Calculated volume per atom, maximum atomic spin moment and degree of spin polarisation near the Fermi level for crystals of space group R3m

The table lists volume per atom, maximum atomic spin moment and degree of spin polarisation near the Fermi level for 9 crystals of space group R3m. I calculated every value with PBEsol, running VASP.

\begin{tabular}{lrrr}
\hline
crystal & volume per atom (Å³) & max. spin moment of an atom (μB) & degree of spin polarisation (\%) \\
\hline
ZnCoTe2 & 25.03 & 1.3 & 11 \\
CrCdS2 & 22.17 & 3.5 & 100 \\
Mn5SeS4 & 21.37 & 4.2 & 34 \\
Co3Sn2SeS & 15.48 & 0.3 & 36 \\
MnSbO3 & 12.50 & 3.6 & 100 \\
Co2CuAg & 12.33 & 1.7 & 48 \\
CaRu2PbO6 & 12.00 & 1.1 & 6 \\
Co2NiPt & 11.87 & 1.7 & 68 \\
Co2NiCu2 & 10.72 & 1.6 & 54 \\
\hline
\end{tabular}

- ZnCoTe2 has the largest volume per atom in the table, at 25.03 Å³, and Co2NiCu2 the smallest, at 10.72 Å³.
- As far as this table goes, knowing the volume per atom tells you little about the maximum atomic spin moment.
- For MnSbO3 and Co2CuAg, a similar volume per atom (12.50 Å³, 12.33 Å³) goes with a clearly different maximum atomic spin moment (3.6 μB, 1.7 μB).
- A mean volume per atom of 19.67 Å³ holds for the 3 crystals that contain sulfur, compared with 14.07 Å³ for the others.